Calculated ionisation energy, electron affinity and band gap of films with (001) faces

The following table gathers calculated ionisation energy, electron affinity and band gap for 12 films with (001) faces. The calculations were performed in Quantum ESPRESSO at the WC level. Structural relaxation had been carried out in advance with PBEsol.

| crystal | crystal structure | film | ionisation energy (eV) | electron affinity (eV) | band gap (eV) |
|---|---|---|---|---|---|
| RbF(001) | rock salt | 8.4 Å | 5.750 | 0.81 | 4.94 |
| ZrO2(001) | P2_1/c | 10.4 Å | 7.029 | 3.47 | 3.56 |
| YNbO4(001) | P2/c | 10.5 Å | 7.197 | 3.69 | 3.51 |
| HfO2(001) | rutile | 8.0 Å | 5.191 | 1.96 | 3.24 |
| MgWO4(001) | P2/c | 9.9 Å | 7.169 | 3.97 | 3.20 |
| ZrTiO4(001) | P2/c | 10.2 Å | 6.115 | 3.80 | 2.32 |
| TiO2(001) | I4_1/amd | 12.0 Å | 6.173 | 4.76 | 1.41 |
| Si(001) | diamond | 8.2 Å, H-capped | 5.137 | 3.76 | 1.38 |
| Ba2PbO4(001) | I4/mmm | 19.9 Å | 4.019 | 2.69 | 1.33 |
| SiGe2H(001) | – | 10 Å, H-capped, H at the surface | 4.560 | 3.73 | 0.83 |
| SiGe2Br(001) | – | 10 Å, H-capped, Br at the surface | 5.356 | 4.77 | 0.59 |
| GeO2(001) | – | 7 Å, Ge at the surface | 7.025 | 6.44 | 0.59 |

On the whole, crystals with a larger electron affinity have a smaller band gap, though the tendency is not without exceptions. The tendency does not hold for MgWO4(001) and Ba2PbO4(001). Although the electron affinity of MgWO4(001) is larger (3.97 eV as against 2.69 eV), its band gap of 3.20 eV is larger than the 1.33 eV of Ba2PbO4(001).

With electron affinities of 3.69 eV and 3.76 eV, YNbO4(001) and Si(001) are hardly distinguishable in this respect, yet the band gap is 3.51 eV for the one and 1.38 eV for the other. A mean electron affinity of 4.98 eV is found for the 3 crystals that contain germanium, and one of 3.21 eV for the remaining crystals.